For 6 point defects in crystals that contain antimony, the table gives the outward shift of the neighbours and maximum shift of a host atom, as calculated with PBEsol in VASP.

| crystal | crystal structure | defect | mean outward shift of neighbours (Å) | max. shift of a host atom (Å) |
|---|---|---|---|---|
| Na3SbO3 | I-43m | O vacancy, cell of 27 atoms | 0.0 | 0.230 |
| AlIn2Sb3 | I-4m2 | Al vacancy, cell of 29 atoms | -0.4 | 0.383 |
| GeSb2Te4 | R-3m | Te-on-Sb antisite, cell of 28 atoms | 0.1 | 0.112 |
| Sb4Te4SeS | – | Te vacancy (site 1 of 4), sheet, cell of 19 atoms | -0.2 | 0.540 |
| AlIn4Sb3As2 | R3m | Sb-on-As antisite (next to 3 Al and 1 In), cell of 30 atoms | 0.1 | 0.150 |
| NaTlSb2Te4 | P-1 | Tl-on-Te antisite (next to 2 Na, 3 Sb and 1 Tl), cell of 32 atoms | 0.0 | 0.237 |

The outward shift of the neighbours tends to be smaller where the maximum shift of a host atom is larger. This does not hold for the Te vacancy in Sb4Te4SeS and the Al vacancy in AlIn2Sb3. The maximum shift of a host atom of the Te vacancy in Sb4Te4SeS, 0.540 Å, exceeds the 0.383 Å of the Al vacancy in AlIn2Sb3, but the outward shift of the neighbours of the Te vacancy in Sb4Te4SeS is larger: -0.2 Å against -0.4 Å.